For 12 crystals of space group F-43m that contain oxygen, the effective hole mass, volume per atom and band gap given below were obtained from PBEsol calculations performed with GPAW. Only the mean atomic mass is taken directly from the formula rather than from the calculations.

| crystal | mean atomic mass (u) | hole mass (mₑ) | volume per atom (Å³) | band gap (eV) |
|---|---|---|---|---|
| HfTiSnPbO6 | 65 | 0.4 | 12.92 | 2.0 |
| SiPb6O8 | 93 | 2.0 | 19.67 | 2.1 |
| BaZrTiSnO6 | 49 | 0.8 | 13.22 | 2.2 |
| BaSrMgTeO6 | 47 | 1.1 | 12.87 | 2.4 |
| BaSrHfTiO6 | 55 | 1.2 | 13.18 | 2.5 |
| BaSrHfPbO6 | 71 | 1.2 | 14.71 | 2.6 |
| Mg4TiSnO8 | 28 | 1.0 | 10.93 | 3.0 |
| BaSrZrHfO6 | 59 | 1.2 | 14.27 | 3.4 |
| MgAl4CdO8 | 27 | 1.1 | 10.11 | 3.5 |
| MgSc4ZnO8 | 28 | 1.1 | 11.80 | 3.6 |
| BaSrHfSnO6 | 62 | 1.1 | 13.93 | 4.1 |
| Na4WMoO8 | 36 | 5.2 | 13.42 | 4.6 |

- Among the crystals considered, SiPb6O8 has the largest volume per atom (19.67 Å³) and MgAl4CdO8 the smallest (10.11 Å³).
- Crystals with a larger volume per atom tend to have a higher mean atomic mass as well.
- Not all crystals follow this pattern. The volume per atom is larger for Na4WMoO8 (13.42 Å³) than for HfTiSnPbO6 (12.92 Å³), whereas the mean atomic mass of Na4WMoO8 (36 u) is lower than that of HfTiSnPbO6 (65 u).
- For the 3 crystals that contain lead, the mean volume per atom amounts to 15.77 Å³. The remaining crystals average 12.64 Å³.